### Table of elastic constant C11 and formation energy for crystals of three elements

We calculated the elastic constant C11 and formation energy of 7 crystals of three elements with LDA. The calculations were run in Quantum ESPRESSO 7.5, and the results are collected in the table below. The mean atomic mass needs no calculation of this kind, since it is fixed by the formula of each crystal.

| crystal | structure | C11 (GPa) | formation energy (eV/atom) | mean atomic mass (u) |
|---|---|---|---|---|
| Al5GaN6 | P31m | 390.2 | -1.5668 | 24.1 |
| Al3As2P | I-4m2 | 147.0 | -0.5064 | 43.6 |
| NaTaO3 | cubic perovskite | 511.0 | -2.9427 | 50.4 |
| Ca2PI | R-3m | 83.5 | -1.6240 | 59.5 |
| ScNiAs | half-Heusler | 240.4 | -1.0778 | 59.5 |
| Ag3AuS2 | R32 | 101.8 | -0.0357 | 97.5 |
| ScIn3Te4 | I-42m | 46.0 | -0.4539 | 112.5 |

The highest elastic constant C11 in the table belongs to NaTaO3 (511.0 GPa). The lowest elastic constant C11 belongs to ScIn3Te4 (46.0 GPa). The elastic constant C11 and the mean atomic mass tend to run in opposite directions here. Where the elastic constant C11 is higher, the mean atomic mass is mostly lower. Compare NaTaO3 with Al5GaN6: the elastic constant C11 of NaTaO3 is higher (511.0 GPa against 390.2 GPa), while its mean atomic mass is higher (50.4 u against 24.1 u). This runs against the tendency.